Below are the maximum zone-centre phonon frequency without LO shift, elastic constant C12 and elastic constant C11 of 8 crystals that contain copper, each obtained from a PET-OMAD-S calculation in UPET.

| crystal | structure | max. phonon at Γ, no LO shift (cm⁻¹) | C12 (GPa) | C11 (GPa) |
|---|---|---|---|---|
| CuAu5Sn6 | P-3m1 | 211.61 | 73.8 | 110.5 |
| V3Cu | Cu3Au type | 297.83 | 182.1 | 184.0 |
| Al4CuRh | I422 | 344.94 | 134.0 | 136.8 |
| Li2Cu | R3m | 354.55 | 43.2 | 59.3 |
| HfCuAgHgS4 | I-4 | 367.88 | 64.4 | 83.7 |
| Mg2CuAsP | P3m1 | 367.98 | 56.4 | 102.3 |
| Al3Cu2Ir | P4/mmm | 380.19 | 144.2 | 170.7 |
| Cu4BN2Cl | P4/mmm | 1409.83 | 106.4 | 147.8 |

For Cu4BN2Cl the maximum zone-centre phonon frequency without LO shift is 1409.83 cm⁻¹, the highest maximum zone-centre phonon frequency without LO shift listed. For CuAu5Sn6 it is 211.61 cm⁻¹, the lowest maximum zone-centre phonon frequency without LO shift listed. In this set, the maximum zone-centre phonon frequency without LO shift is no guide to the elastic constant C12.

These calculations do not show whether all of these crystals can be made. Some exist only on paper.